Gap between filled and empty levels and substitution energy in point defects in crystals that contain germanium

Below you find the gap between filled and empty levels and substitution energy of 13 point defects in crystals that contain germanium. None of these values were measured. They were calculated with HSE06 in the unnamed plane-wave code.

| crystal | crystal structure | defect | gap between filled and empty levels (eV) | substitution energy (eV) |
|---|---|---|---|---|
| Na2Ge3P3 | C2/m | Ba-doped, cell of 32 atoms | 0.0 | -0.280 |
| ZnGeAs2 | I-42d | Nb-doped, cell of 40 atoms | 1.2 | 0.829 |
| GeNi2O4 | spinel | Pb-doped, cell of 28 atoms | 2.2 | 3.485 |
| CdGeAs2 | I-42d | Zn-doped, cell of 40 atoms | 0.5 | -0.208 |
| GeSe2 | I-42d | I-doped, cell of 48 atoms | 0.7 | 1.301 |
| Zn2GeSnAs4 | I-4 | Si-doped, cell of 40 atoms | 0.9 | -0.015 |
| GeS2 | I-42d | Si-doped, cell of 48 atoms | 3.8 | -1.003 |
| BeCdGe2P4 | I-4 | Hg-doped, cell of 40 atoms | 1.7 | 0.471 |
| CdGeP2 | I-42d | Cl-doped, cell of 32 atoms | 1.2 | 0.428 |
| CuIrGeS4 | Imma | Si-doped, cell of 28 atoms | 1.6 | -0.944 |
| Ge | P6_3/mmc | Fe-doped, cell of 48 atoms | 0.8 | 3.181 |
| Ag2HgGeTe3S | Cm | Se-doped, cell of 32 atoms | 0.6 | -0.016 |
| GeTe | R3m | Nb-doped, cell of 54 atoms | 0.7 | 0.205 |

We looked for a connection between the substitution energy and the gap between filled and empty levels. In this table, none is clearly visible. Let us start with the gap between filled and empty levels. Si-doped GeS2 has the largest gap between filled and empty levels in the table, at 3.8 eV. Ba-doped Na2Ge3P3 has the smallest, at 0.0 eV. Some crystals contain sulfur. There are 3 of them. On average, their gap between filled and empty levels is 2.0 eV. For the others, the average is 1.0 eV. We treat only neutral defects. The defect energies are given for exchange of atoms with the pure elements.